Below, 8 point defects in crystals that contain bismuth are compared by their change in volume per atom and distance to the site's neighbours. Every entry is a calculated result, obtained with MACE-MPA-0+D3(BJ) in MACE 0.3.16.

| crystal | crystal structure | defect | change in volume (%) | mean distance to neighbours (Å) |
|---|---|---|---|---|
| Bi2SeO2 | I4/mmm | 12.5% Te | 0.99 | 3.57 |
| Bi2Sb2Te3Se3 | R3m | 16.7% I | 0.58 | 3.13 |
| Bi3TeSe2 | P3m1 | 8.33% Cl | 0.55 | 2.99 |
| Bi5SbSe6 | P3m1 | Sn-doped, cell of 36 atoms | -0.41 | 3.00 |
| BiSBr | Pnma | 12.5% Te | -0.56 | 3.10 |
| Bi2Te2S | R-3m | P-doped, cell of 35 atoms | -0.73 | 2.72 |
| Bi2Se3 | R-3m | 8.33% As | -0.74 | 2.81 |
| Bi2TeI | R-3m | 12.5% Cl | -0.87 | 2.90 |

- A larger distance to the site's neighbours usually goes together with a larger change in volume per atom in this table.
- The tendency does not hold for BiSBr with 12.5% Te and Bi3TeSe2 with 8.33% Cl. Of the two, BiSBr with 12.5% Te has the larger distance to the site's neighbours, at 3.10 Å compared with 2.99 Å. Its change in volume per atom, however, is smaller: -0.56 % compared with 0.55 %.
- With distances to the site's neighbours of 2.99 Å and 3.00 Å, Bi3TeSe2 with 8.33% Cl and Sn-doped Bi5SbSe6 are close in distance to the site's neighbours. In change in volume per atom they are far apart, at 0.55 % and -0.41 %.
- The distance to the site's neighbours ranges from 2.72 Å for P-doped Bi2Te2S to 3.57 Å for Bi2SeO2 with 12.5% Te.